The table below lists the Fermi velocity and longitudinal speed of sound of 14 crystals of the Cu3Au type. All values were calculated with PBEsol in Quantum ESPRESSO.

| crystal | mean Fermi velocity (×10⁵ m/s) | longitudinal speed of sound (km/s) |
|---|---|---|
| TaPd3 | 2.112 | 4.777 |
| ZrZn3 | 4.351 | 4.936 |
| NbRh3 | 5.344 | 6.558 |
| HgPd3 | 3.534 | 4.096 |
| VZn3 | 3.785 | 5.567 |
| VRh3 | 4.852 | 6.843 |
| HfIr3 | 5.081 | 5.069 |
| LiCd3 | 11.940 | 3.136 |
| Al3Rh | 6.165 | 6.334 |
| YPb3 | 6.484 | 2.633 |
| TaRh3 | 5.340 | 6.058 |
| Cd3Mo | 2.745 | 4.431 |
| ScAl3 | 7.549 | 7.816 |
| Ti3Hg | 2.239 | 4.875 |

Knowing the longitudinal speed of sound of a crystal in this set says little about its Fermi velocity. The longitudinal speed of sound decreases at each step of the series VRh3 6.843 km/s, NbRh3 6.558 km/s, TaRh3 6.058 km/s. In this series, one element moves down a group while the rest stay the same.